## Calculated density, volume per atom and maximum atomic spin moment of crystals that contain oxygen

The table lists the density, volume per atom and maximum atomic spin moment of 15 crystals that contain oxygen, calculated with PBE in VASP. The mean atomic mass was not calculated but followed directly from the formula of each crystal.

```
crystal             density (g/cm³)  volume per atom (Å³)  mean atomic mass (u)  max. spin moment of an atom (μB)
Ca2FeSbO6 (P2_1/m)            4.847                  12.1                 35.38                             3.822
MgCu2O4 (spinel)              4.790                  10.7                 30.77                             0.877
Ba3V2O7 (I4/mmm)              6.175                  14.0                 52.16                             0.924
Ba2ZnReO6 (Fm-3m)             7.535                  13.7                 62.22                             0.733
La2VNiO6 (P4/mmm)             6.833                  11.7                 48.34                             1.134
TiV3O8 (Cmmm)                 4.473                  10.2                 27.39                             1.019
FeH4Cl2O2 (C2/m)              2.291                  13.1                 18.09                             3.568
Sr2NiIrO6 (I4/m)              6.964                  12.5                 52.21                             1.645
BaFe2P2O8 (P-1)               4.401                  12.7                 33.77                             3.578
Ba2HfCrO6 (P4/mmm)            7.303                  13.7                 60.11                             1.945
La3Re2O10 (C2/m)              7.692                  13.7                 63.28                             0.238
BaRu2PbO6 (I-42m)             8.253                  12.9                 64.27                             1.290
CrNiO2 (P3m1)                 6.025                   9.8                 35.67                             3.131
HfFe2PbO6 (R32)               8.635                  11.4                 59.34                             2.953
ScNi2RuO6 (R3)                5.665                  10.5                 35.94                             1.310
```

The highest density in the set belonged to HfFe2PbO6, at 8.635 g/cm³, while FeH4Cl2O2 had the lowest density, at 2.291 g/cm³. A tendency was seen for the density to be higher in crystals with a higher mean atomic mass. An exception was Ba2ZnReO6, whose mean atomic mass of 62.22 u exceeded the 59.34 u of HfFe2PbO6, while its density of 7.535 g/cm³ was lower than the 8.635 g/cm³ of HfFe2PbO6. Despite having heavier atoms, Ba2ZnReO6 is less dense than HfFe2PbO6. Its atoms occupy 13.7 Å³ each, compared with 11.4 Å³ for HfFe2PbO6, and this accounts for the difference.